## Computed values for crystals of space group Cmmm: band gaps

Below, the band gaps of 10 crystals of space group Cmmm are shown. These values were obtained from PBEsol calculations in ABINIT. The mean atomic mass was not calculated here. It is given by the chemical formula alone.

| crystal | band gap (eV) | mean atomic mass (u) |
|---|---|---|
| Ag3Ru | 0.0 | 106.17 |
| Hf3SnO8 | 2.1 | 65.18 |
| CoAg3 | 0.0 | 95.64 |
| NbW3 | 0.0 | 161.11 |
| Ir3RuO8 | 0.0 | 67.14 |
| Mg7ZnO8 | 3.9 | 22.72 |
| Mg7ZnS8 | 1.8 | 30.75 |
| Mg7ZnSe8 | 1.0 | 54.21 |
| LuTaO4 | 2.8 | 69.99 |
| HfTiO4 | 2.2 | 48.39 |

Consider Mg7ZnO8 3.9 eV, Mg7ZnS8 1.8 eV, Mg7ZnSe8 1.0 eV. One element is replaced by the next one down its group. The band gap falls every time. Crystals with a larger band gap mostly have a lower mean atomic mass. This is a tendency, not a strict rule. LuTaO4 is an exception. Its band gap is larger than that of Mg7ZnS8 (2.8 eV against 1.8 eV). Yet its mean atomic mass, 69.99 u, is higher than that of Mg7ZnS8, 30.75 u. Averaged over the 5 crystals that contain oxygen, the band gap is 2.2 eV. Averaged over the others, it is 0.6 eV.